The gap between filled and empty levels and maximum shift of a host atom of 10 point defects in crystals that contain carbon are collected here. Each value is the result of a calculation with PBEsol in the unnamed plane-wave code.

| crystal | crystal structure | defect | gap between filled and empty levels (eV) | max. shift of a host atom (Å) |
|---|---|---|---|---|
| VGaC2 | Cm | C vacancy (site 5 of 10), cell of 39 atoms | 0.00 | 0.084 |
| HC2N3 | Cmc2_1 | H vacancy, cell of 47 atoms | 0.36 | 0.145 |
| SnC | P6_3mc | C vacancy (site 4 of 4), cell of 47 atoms | 0.00 | 0.113 |
| HfSi4C5 | I-4 | C interstitial, cell of 41 atoms | 0.53 | 0.706 |
| Si4GeSnC4 | I-4 | Si-on-Sn antisite, cell of 40 atoms | 0.91 | 0.222 |
| SiC | P6_3mc | Si vacancy (site 2 of 2), cell of 31 atoms | 0.39 | 0.330 |
| ZrSiC2 | P3m1 | Si vacancy (site 2 of 2), cell of 31 atoms | 0.79 | 0.590 |
| C | diamond | C vacancy, cell of 53 atoms | 0.00 | 0.120 |
| TiSiC2 | R3m | Cu interstitial, −1% biaxial strain in the (0001) plane, cell of 65 atoms | 0.00 | 0.148 |
| Si3CO8 | C2 | O vacancy (site 2 of 4), cell of 23 atoms | 5.56 | 0.643 |

At one end of the maximum shift of a host atom column stands the C interstitial in HfSi4C5 with 0.706 Å. At the other end stands the C vacancy in VGaC2 with 0.084 Å. As a rule here, the gap between filled and empty levels is larger in crystals whose maximum shift of a host atom is larger. The C interstitial in HfSi4C5 and the Si-on-Sn antisite in Si4GeSnC4 go against this. Although the C interstitial in HfSi4C5 has the larger maximum shift of a host atom of the two (0.706 Å and 0.222 Å), its gap between filled and empty levels of 0.53 eV is smaller than the 0.91 eV of the Si-on-Sn antisite in Si4GeSnC4. Of the crystals listed, 6 contain silicon. Their mean maximum shift of a host atom is 0.440 Å, while the remaining crystals average 0.115 Å.